For 7 crystals of space group R3, the density and lattice parameter a were calculated with Stillinger-Weber. The calculations were run in LAMMPS 22 Jul 2025, and the results are collected in the table below. The mean atomic mass is not a calculated result. It follows directly from the chemical formula.

\begin{tabular}{lrrr}
\hline
crystal & density (g/cm³) & mean atomic mass (u) & a (Å) \\
\hline
ZnCd5Te6 & 5.8 & 116.1 & 7.86 \\
Cd6TeSe5 & 5.8 & 99.7 & 7.50 \\
ZnCd5Se6 & 5.7 & 91.8 & 7.33 \\
Cd3Se2S & 5.5 & 87.9 & 7.32 \\
ZnCd5S6 & 4.7 & 68.3 & 7.06 \\
Zn6TeSeS4 & 4.6 & 60.6 & 6.85 \\
Zn2CdS3 & 4.4 & 56.6 & 6.82 \\
\hline
\end{tabular}

The ranking by lattice parameter a reproduces the ranking by mean atomic mass for every crystal in the table. A mean lattice parameter a of 7.01 Å is found for the 4 crystals that contain sulfur. The rest of the table gives a mean of 7.56 Å.